# Table of shear modulus and elastic constant C44 for crystals of space group R-3m

Below are the calculated shear modulus and elastic constant C44 of 18 crystals of space group R-3m. All values come from MEAM calculations in LAMMPS 22 Jul 2025.

| crystal | shear modulus (GPa) | C44 (GPa) |
|---|---|---|
| Ni4Pd | 79 | 68 |
| Fe2CoNi2 | 70 | 55 |
| CoCu | 67 | 57 |
| Mn2Fe3Co3 | 67 | 59 |
| Co3Cu4 | 63 | 51 |
| AlNi | 62 | 119 |
| NiCu4 | 58 | 49 |
| CoCu3 | 58 | 46 |
| Cu3Pt2 | 55 | 48 |
| Fe4Ni | 52 | 42 |
| Cu4Pt | 52 | 43 |
| FePd | 48 | 31 |
| CuAg | 45 | 69 |
| Al4Co | 41 | 49 |
| Fe5Ni | 26 | 23 |
| MgAl | 24 | 26 |
| Mg | 19 | 17 |
| Li | 5 | 4 |

As a tendency, the shear modulus is higher for the crystals with a higher elastic constant C44. CuAg does not follow this tendency: its elastic constant C44 is higher than that of NiCu4 (69 GPa compared with 49 GPa), yet its shear modulus is lower (45 GPa compared with 58 GPa). The highest shear modulus belongs to Ni4Pd (79 GPa). The lowest belongs to Li (5 GPa). Although the elastic constant C44 of Ni4Pd (68 GPa) is close to that of CuAg (69 GPa), their shear modulus differs clearly: 79 GPa against 45 GPa.